**Electron affinity, ionisation energy and band gap for a set of sheets that contain iodine**

Given: the electron affinity, ionisation energy and band gap of 10 sheets that contain iodine, as calculated with PBE+D3(BJ) in GPAW 26.7.0.

| crystal | form | electron affinity (eV) | ionisation energy (eV) | band gap (eV) |
|---|---|---|---|---|
| CuI | 2 layers | 2.9 | 4.72 | 1.8 |
| NbI2O | single layer | 4.4 | 5.24 | 0.8 |
| MnPbI2Cl2 | single layer | 4.0 | 5.93 | 1.9 |
| AsI3 | 4 layers | 4.1 | 6.02 | 2.0 |
| MgHgI4 | 2 layers | 4.3 | 6.15 | 1.8 |
| MgPb3I8 | single layer | 3.5 | 6.18 | 2.7 |
| MgCdI4 | 4 layers | 4.0 | 6.24 | 2.3 |
| CdI2 | turned 180°, I over a deeper I | 3.9 | 6.25 | 2.3 |
| YIO | 3 layers | 2.8 | 6.25 | 3.5 |
| MgI2 | parallel, I over a deeper I | 2.6 | 6.43 | 3.8 |

As a tendency, the ionisation energy is higher where the band gap is larger. An exception: MnPbI2Cl2 has a larger band gap than MgHgI4 (1.9 eV against 1.8 eV), and still its ionisation energy of 5.93 eV is lower than that of MgHgI4, 6.15 eV. Of these, MgI2 has the largest band gap (3.8 eV) and NbI2O the smallest band gap (0.8 eV).